Below are maximum gap near the Fermi level and maximum atomic spin moment of 14 point defects in crystals that contain oxygen. All values were calculated with PBE+D3 in VASP. Atomic positions and cells were first relaxed with PBEsol.

```
crystal    crystal structure                                      defect  max. gap near the Fermi level (eV)  max. spin moment of an atom (μB)
SiO2                I4_1/amd                   B-doped, cell of 30 atoms                                5.68                              0.23
SiGeO4                    C2                  Ga-doped, cell of 36 atoms                                3.84                              0.16
Si2GeO6                   C2                Ge vacancy, cell of 35 atoms                                3.40                              0.74
Si3GeO8                   C2  Si vacancy (site 2 of 2), cell of 47 atoms                                3.15                              0.74
Al4SnO8                 C2/m  Al vacancy (4-fold site), cell of 38 atoms                                3.00                              0.45
Ga2O3                   R-3c                Ga vacancy, cell of 39 atoms                                2.62                              0.38
CdSeO3                  Pnma                                     4.17% N                                2.31                              0.46
Si2N2O                Cmc2_1                 N vacancy, cell of 29 atoms                                1.82                              0.14
KCu3O2                  R-3m                Cu vacancy, cell of 23 atoms                                1.28                              0.12
CdSO4                 Pmn2_1                   P-doped, cell of 24 atoms                                1.17                              0.39
Ba2CuClO2               R-3m                Cl vacancy, cell of 23 atoms                                1.15                              0.01
ZnIn4CdO8              F-43m                In vacancy, cell of 27 atoms                                0.99                              0.41
ZnO                 wurtzite                   N-doped, cell of 36 atoms                                0.63                              0.24
ZnCdO2                   R3m                Cd vacancy, cell of 27 atoms                                0.26                              0.26
```

Split by whether they contain germanium, the crystals give mean maximum atomic spin moment values of 0.55 μB (3 crystals) and 0.28 μB (the rest). In this table the maximum atomic spin moment and the maximum gap near the Fermi level show no clear relation.